**Poisson's ratio and minimum direct gap of crystals of three elements**

The following table gives calculated values of Poisson's ratio and minimum direct gap for 19 crystals of three elements. All calculations used PBEsol and were run in the unnamed plane-wave code.

```
crystal           Poisson's ratio  minimum direct gap (eV)
LuTaO4 (Pmn2_1)             0.407                    4.441
NaInS2 (Pna2_1)             0.365                    2.073
Zr3GeO8 (I-42m)             0.361                    4.202
Mg4TeS3 (Pm)                0.359                    2.035
MgCdS2 (P-3m1)              0.341                    1.482
TlAgS (Pnma)                0.330                    0.286
Sc3AlN4 (Pm)                0.324                    1.546
SrW2O6 (C2/m)               0.308                    1.328
BaSrO2 (P-3m1)              0.301                    2.758
Al2In3P5 (I-4m2)            0.288                    1.208
LuNbO4 (P2_1)               0.284                    2.814
BaCaH4 (Pmn2_1)             0.277                    2.876
HfSi4C5 (I-4)               0.277                    1.908
ScI3O9 (P6_3)               0.261                    3.385
MgSiO3 (R3c)                0.236                    5.496
SrCaS2 (P4/mmm)             0.230                    2.219
Mg5SeS4 (C2/m)              0.217                    2.489
BeGeN2 (I-42d)              0.210                    3.166
Cs2Sn2O3 (R-3m)             0.204                    0.855
```

Reading down the Poisson's ratio column, the highest value is that of LuTaO4, 0.407, and the lowest value is that of Cs2Sn2O3, 0.204. Plotting the minimum direct gap against the Poisson's ratio for these entries gives no recognizable trend. Although the Poisson's ratio of NaInS2 (0.365) nearly equals that of Zr3GeO8 (0.361), the minimum direct gap differs clearly, 2.073 eV for NaInS2 and 4.202 eV for Zr3GeO8.